Below are 7 point defects in crystals that contain silicon with their distance to the site's neighbours and change in volume per atom, all computed with PBEsol using Quantum ESPRESSO.

| crystal | crystal structure | defect | mean distance to neighbours (Å) | change in volume (%) |
|---|---|---|---|---|
| Si | P6_3/mmc | 25% N, −1.5% biaxial strain in the (0001) plane | 2.108 | -17.8 |
| Si3Ge3N8 | R-3m | 3.12% C | 1.932 | 0.5 |
| Pd2Si | P-62m | 16.7% Al | 2.512 | 0.8 |
| HfTiSi2 | Cm | 12.5% Ge | 2.647 | 0.8 |
| Pt2Si | I4/mmm | Au-doped, cell of 24 atoms | 2.720 | 0.9 |
| SiGe3 | P3m1 | 16.7% As | 2.462 | 1.8 |
| SrSi2 | P4_332 | Bi-doped, cell of 24 atoms | 2.752 | 4.4 |

The change in volume per atom ranges from -17.8 % for Si with 25% N to 4.4 % for Bi-doped SrSi2. A larger distance to the site's neighbours generally goes with a larger change in volume per atom here, though not in every case. The tendency fails for HfTiSi2 with 12.5% Ge compared with SiGe3 with 16.7% As. Its distance to the site's neighbours is larger (2.647 Å against 2.462 Å), but its change in volume per atom is smaller (0.8 % against 1.8 %).